The table below lists the longitudinal speed of sound, minimum optical phonon frequency, Poisson's ratio and maximum zone-centre phonon frequency without LO shift of 6 crystals of space group P-6m2 that contain oxygen, calculated with PBEsol in Quantum ESPRESSO 7.5.

| crystal | longitudinal speed of sound (km/s) | min. optical phonon at Γ (cm⁻¹) | Poisson's ratio | max. phonon at Γ, no LO shift (cm⁻¹) |
|---|---|---|---|---|
| LaScO3 | 6.282 | 109.1 | 0.355 | 649 |
| LaYO3 | 5.879 | 98.5 | 0.343 | 609 |
| MgZnO2 | 6.862 | 196.4 | 0.339 | 506 |
| AlGaIn2O6 | 6.962 | 87.2 | 0.310 | 718 |
| Ga2InCuO4 | 5.939 | 48.2 | 0.309 | 715 |
| Y2ScAlO6 | 7.729 | 101.6 | 0.305 | 825 |

The crystals LaScO3 and Y2ScAlO6 mark the two ends of the range in Poisson's ratio, with 0.355 and 0.305, respectively. As a rule, though not without exceptions, a higher maximum zone-centre phonon frequency without LO shift is accompanied by a lower Poisson's ratio. A counterexample is provided by LaScO3 and MgZnO2. The former has the higher maximum zone-centre phonon frequency without LO shift, 649 cm⁻¹ as opposed to 506 cm⁻¹, but the higher Poisson's ratio, 0.355 as opposed to 0.339.